Effective electron mass, mean nearest-neighbour distance and density of crystals of four elements, calculated

The table gives effective electron mass, mean nearest-neighbour distance and density of 12 crystals of four elements. These are calculated values, obtained with AM05 in SIESTA 5.4.2.

```json
[
  {"crystal": "CsLiCrO4", "structure": "F-43m", "electron mass (mₑ)": 3.11, "mean nearest-neighbour distance (Å)": 1.93, "density (g/cm³)": 3.161},
  {"crystal": "ZnBe3SO3", "structure": "Pm", "electron mass (mₑ)": 0.40, "mean nearest-neighbour distance (Å)": 1.74, "density (g/cm³)": 3.577},
  {"crystal": "RbKCd2F6", "structure": "Fm-3m", "electron mass (mₑ)": 0.44, "mean nearest-neighbour distance (Å)": 2.40, "density (g/cm³)": 4.394},
  {"crystal": "MgCd4HgS6", "structure": "Cm", "electron mass (mₑ)": 0.14, "mean nearest-neighbour distance (Å)": 2.52, "density (g/cm³)": 4.805},
  {"crystal": "Al2GaInSb4", "structure": "P-4m2", "electron mass (mₑ)": 0.04, "mean nearest-neighbour distance (Å)": 2.70, "density (g/cm³)": 4.877},
  {"crystal": "ScAl2In3N6", "structure": "P31m", "electron mass (mₑ)": 0.20, "mean nearest-neighbour distance (Å)": 1.99, "density (g/cm³)": 5.353},
  {"crystal": "CsTlPb2Br6", "structure": "Pmn2_1", "electron mass (mₑ)": 0.57, "mean nearest-neighbour distance (Å)": 3.10, "density (g/cm³)": 5.502},
  {"crystal": "MgZnSnO4", "structure": "Imma", "electron mass (mₑ)": 0.21, "mean nearest-neighbour distance (Å)": 2.03, "density (g/cm³)": 5.556},
  {"crystal": "SrLuCuS3", "structure": "Cmcm", "electron mass (mₑ)": 0.57, "mean nearest-neighbour distance (Å)": 2.49, "density (g/cm³)": 5.697},
  {"crystal": "AlGaAu2S4", "structure": "I-4", "electron mass (mₑ)": 0.11, "mean nearest-neighbour distance (Å)": 2.34, "density (g/cm³)": 6.109},
  {"crystal": "K2TaSbO6", "structure": "Fm-3m", "electron mass (mₑ)": 0.34, "mean nearest-neighbour distance (Å)": 2.15, "density (g/cm³)": 6.174},
  {"crystal": "TiSnPb2O6", "structure": "Fm-3m", "electron mass (mₑ)": 0.30, "mean nearest-neighbour distance (Å)": 2.14, "density (g/cm³)": 8.638}
]
```

Knowing the mean nearest-neighbour distance of a crystal in this table does not help predict its density. The mean nearest-neighbour distance ranges from 1.74 Å for ZnBe3SO3 to 3.10 Å for CsTlPb2Br6.